Data set: crystals of two elements and their volume per atom and density of states near the Fermi level

We consider 13 crystals of two elements. For each of them, volume per atom and density of states near the Fermi level were calculated with PW91, using VASP 6.6.1.

| crystal | structure | volume per atom (Å³) | DOS within 0.2 eV of the Fermi level (states/eV per atom) |
|---|---|---|---|
| CoPd | CsCl type | 13.520 | 1.708 |
| CoRh | R-3m | 12.797 | 1.583 |
| HfZn2 | cubic Laves | 16.523 | 1.155 |
| RuMo | P4/mmm | 14.817 | 1.093 |
| RuMo | WC type | 14.837 | 0.935 |
| IrMo | WC type | 15.098 | 0.807 |
| ZrIr3 | P6_3/mmc | 15.963 | 0.697 |
| InSb | rock salt | 29.081 | 0.670 |
| Nb2C | CdI2 type | 14.187 | 0.465 |
| Ga2Pt | antifluorite | 18.182 | 0.436 |
| NiB | Cmcm | 8.125 | 0.307 |
| NbGa3 | I4/mmm | 16.122 | 0.163 |
| NbN | WC type | 11.154 | 0.116 |

For CoPd the density of states near the Fermi level is 1.708 states/eV per atom, the highest value in the table. For NbN it is 0.116 states/eV per atom, the lowest value. Sorting by the volume per atom does not put the density of states near the Fermi level in any clear order. The two quantities appear unrelated here. Of the crystals in the table, 3 contain niobium. Their average density of states near the Fermi level is 0.248 states/eV per atom. For the remaining crystals the average is 0.939 states/eV per atom.

Volumes from PW91 tend to be a little larger than measured ones. As a result, the densities come out slightly low.